Data set: c-axis phonon-limited resistivity at 300 K, elastic constant C12 and elastic constant C13 of crystals that contain nitrogen

We calculate the c-axis phonon-limited resistivity at 300 K, elastic constant C12 and elastic constant C13 of 10 crystals that contain nitrogen with PBEsol, running the unnamed code, and collect the results in this table.

| crystal | structure | c-axis phonon-limited resistivity at 300 K (μΩ cm) | C12 (GPa) | C13 (GPa) |
|---|---|---|---|---|
| Mo2N | P-31m | 51 | 178.3 | 282 |
| VW3CN3 | P3m1 | 34 | 182.8 | 234 |
| Ta6CN2 | P-31m | 18 | 202.1 | 206 |
| Zr2TiN3 | P-3m1 | 15 | 144.8 | 188 |
| HfNb5N6 | P-6m2 | 34 | 207.6 | 170 |
| HfTi2NbN4 | P-6m2 | 16 | 167.6 | 152 |
| Ti2N | P-31m | 82 | 136.9 | 132 |
| Ti4CN3 | I4/mmm | 28 | 139.2 | 128 |
| Zr2HfNbN4 | I-4m2 | 27 | 115.1 | 113 |
| Zr2Ta2CN | P3m1 | 104 | 128.9 | 111 |

The elastic constant C12 ranges from 115.1 GPa for Zr2HfNbN4 to 207.6 GPa for HfNb5N6. The elastic constant C13 and the elastic constant C12 tend to rise together: a higher elastic constant C13 usually comes with a higher elastic constant C12. Mo2N and HfNb5N6 run against this tendency: Mo2N has the higher elastic constant C13 (282 GPa against 170 GPa), yet its elastic constant C12 is lower (178.3 GPa against 207.6 GPa). For the 3 crystals that contain zirconium, the elastic constant C12 averages 129.6 GPa, compared with 173.5 GPa for the rest.

These results describe crystals that may or may not be made in practice, and some of them exist only on paper.